### Calculated formation energy and band gap for crystals that contain gallium

Below are the calculated formation energy and band gap of 8 crystals that contain gallium. The calculations used PBE+D3(BJ)-ATM as implemented in the unnamed code.

```
crystal     structure  formation energy (eV/atom)  band gap (eV)
GaAgSeS          P3m1                     -0.0344          0.000
GaCuSeS          P3m1                     -0.2205          0.000
AlGaIn2Se6      P-6m2                     -0.4626          0.000
GaTlSeS          P3m1                     -0.3523          0.000
AlGaIn2S6       P-6m2                     -0.7263          0.344
GaInSeS          P3m1                     -0.5553          0.530
AlGaIn2O6       P-6m2                     -2.0303          1.753
GaPO4             I-4                     -2.1111          4.706
```

The formation energy ranges from -2.1111 eV/atom for GaPO4 to -0.0344 eV/atom for GaAgSeS. As a rule, though not without exceptions, the formation energy is lower for crystals whose band gap is larger. A departure from this pattern is seen for GaInSeS and AlGaIn2S6. Their band gaps are 0.530 eV and 0.344 eV, so GaInSeS has the larger band gap, but the formation energies are -0.5553 eV/atom and -0.7263 eV/atom, so the formation energy of GaInSeS is higher. The 5 crystals that contain selenium have a mean formation energy of -0.3250 eV/atom, compared with -1.6226 eV/atom for the others. In the series AlGaIn2O6 -2.0303 eV/atom, AlGaIn2S6 -0.7263 eV/atom, AlGaIn2Se6 -0.4626 eV/atom, only one element changes, moving down a group of the periodic table, and the formation energy rises at each step. These results do not tell us whether all of the crystals can be made. Some of them exist only on paper.